## Films with (11-20) faces that contain antimony: mean nearest-neighbour distance and band gap

I ran PBE calculations in VASP for 9 films with (11-20) faces that contain antimony, and the table collects their mean nearest-neighbour distance and band gap.

| crystal | crystal structure | film | mean nearest-neighbour distance (Å) | band gap (eV) |
|---|---|---|---|---|
| BaCd2Sb2(11-20) | P-3m1 | 4.9 Å | 2.9847 | 1.11 |
| TlSbTe2(11-20) | R-3m | 4.5 Å | 2.9533 | 1.19 |
| K2Pb2SbP(11-20) | P3m1 | 4.4 Å | 2.9260 | 0.80 |
| BiSb(11-20) | R3m | 6.7 Å | 2.8805 | 0.26 |
| InSb(11-20) | wurtzite | 7.0 Å | 2.8579 | 0.75 |
| Al2Ga2InSb5(11-20) | R3m | 8.9 Å | 2.7016 | 0.75 |
| MnSb(11-20) | NiAs type | 8.2 Å | 2.6969 | 0.00 |
| Al2GaSb3(11-20) | P3m1 | 4.4 Å | 2.6438 | 1.29 |
| AlB2SbP2(11-20) | P3m1 | 3.6 Å | 1.9991 | 1.25 |

I looked for a link between mean nearest-neighbour distance and band gap here and did not find a clear one.